Films that contain titanium: density of states near the Fermi level and work function

Calculated values of density of states near the Fermi level and work function follow for 12 films that contain titanium. Method: LDA. Program: Quantum ESPRESSO. All geometries come from a prior relaxation with r2SCAN.

| crystal | crystal structure | film | DOS within 0.2 eV of the Fermi level (states/eV per atom) | work function (eV) |
|---|---|---|---|---|
| TiNi3(111) | Cu3Au type | 4.1 Å | 1.175 | 5.05 |
| TiPtSi2(100) | Pmn2_1 | 6.0 Å | 0.622 | 4.79 |
| TiAl2CoNi2(010) | Amm2 | 8.1 Å | 0.777 | 4.76 |
| TiRu2Si(110) | Heusler | 18.9 Å | 0.257 | 4.68 |
| HfTi3(0001) | P6_3/mmc | 9.3 Å | 1.613 | 4.54 |
| TiAl(101) | P4/mmm | 11.5 Å | 1.220 | 4.49 |
| ZrTiSi3Ge(100) | C2 | 8.7 Å | 0.502 | 4.31 |
| TiSe(11-20) | NiAs type | 10.1 Å | 0.898 | 4.19 |
| TiNbB2(010) | Amm2 | 9.8 Å | 0.643 | 4.15 |
| TiSi(010) | Cmmm | 6.2 Å | 0.807 | 3.83 |
| TiMoN(110) | I4_1md | 7.4 Å | 0.886 | 3.82 |
| Ti2N(001) | rutile | 7.5 Å | 1.060 | 3.41 |

The density of states near the Fermi level ranges from 0.257 states/eV per atom for TiRu2Si(110) to 1.613 states/eV per atom for HfTi3(0001). In this table the work function and the density of states near the Fermi level show no clear relation. For crystals that contain silicon (4 of them), the average density of states near the Fermi level is 0.547 states/eV per atom. For the others it is 1.034 states/eV per atom.